### Computed volume per atom and density for a set of crystals of space group P4mm

Calculations with MEAM in LAMMPS 22 Jul 2025 supply the volume per atom and density of the 9 crystals of space group P4mm shown below. The mean atomic mass is not a result of the calculations. It follows directly from the chemical formula.

| crystal | volume per atom (Å³) | density (g/cm³) | mean atomic mass (u) |
|---|---|---|---|
| MnFeCo3Ni3 | 11.2 | 8.6 | 57.96 |
| MnFe2Co | 11.6 | 8.0 | 56.39 |
| MnFeNi2 | 11.6 | 8.2 | 57.04 |
| MnFe2Ni | 11.8 | 7.9 | 56.33 |
| Fe3Co3Ni4 | 11.3 | 8.5 | 57.91 |
| Mn2Fe2CoNi | 11.7 | 8.0 | 56.53 |
| CuPt | 13.5 | 15.9 | 129.31 |
| CrFeNi2 | 11.5 | 8.2 | 56.31 |
| Mn2FeCo | 11.8 | 7.9 | 56.16 |

Of the crystals listed, 6 contain manganese. Their mean density is 8.1 g/cm³, compared with 10.9 g/cm³ for the others. A tendency is apparent: the mean atomic mass is mostly higher in those crystals where the density is higher. An exception is found in CrFeNi2 and MnFe2Co. The density of CrFeNi2 is higher (8.2 g/cm³ against 8.0 g/cm³), but its mean atomic mass, at 56.31 u, is lower than that of MnFe2Co, at 56.39 u. Density is obtained as the mean atomic mass over the volume per atom. If the mass is given in u and the volume in Å³, the quotient is multiplied by 1.6605 to yield g/cm³.